Given below are maximum gap near the Fermi level, distance to the site's neighbours and maximum atomic spin moment of 8 point defects in crystals that contain silicon, as calculated with PBEsol using the unnamed plane-wave code.

| crystal | crystal structure | defect | max. gap near the Fermi level (eV) | mean distance to neighbours (Å) | max. spin moment of an atom (μB) |
|---|---|---|---|---|---|
| ZnSiN2 | I-42d | Li-doped, cell of 32 atoms | 3.242 | 2.0550 | 0.11 |
| SiO2 | P4_12_12 | 25% Au | 2.224 | 1.9428 | 0.21 |
| Y2Si2O7 | P2_1/m | Bi-doped, cell of 44 atoms | 3.537 | 2.1031 | 0.22 |
| Si3N4 | Fd-3m | 3.12% C | 2.481 | 1.8905 | 0.26 |
| CdSiN2 | Pna2_1 | C-doped, cell of 32 atoms | 1.091 | 1.8357 | 0.29 |
| MgSiO3 | Cmcm | 25% Bi | 3.517 | 2.3726 | 0.37 |
| ZrSiO4 | I4_1/amd | Ta-doped, cell of 48 atoms | 4.172 | 2.1552 | 0.50 |
| Si2SnO6 | C2 | V-doped, cell of 36 atoms | 3.262 | 1.7793 | 0.69 |

Where the distance to the site's neighbours is larger, the maximum gap near the Fermi level is usually larger as well. Compare SiO2 with 25% Au (distance to the site's neighbours 1.9428 Å, maximum gap near the Fermi level 2.224 eV) with V-doped Si2SnO6 (distance to the site's neighbours 1.7793 Å, maximum gap near the Fermi level 3.262 eV). SiO2 with 25% Au has the larger distance to the site's neighbours, yet the smaller maximum gap near the Fermi level. The distance to the site's neighbours ranges from 1.7793 Å for V-doped Si2SnO6 to 2.3726 Å for MgSiO3 with 25% Bi.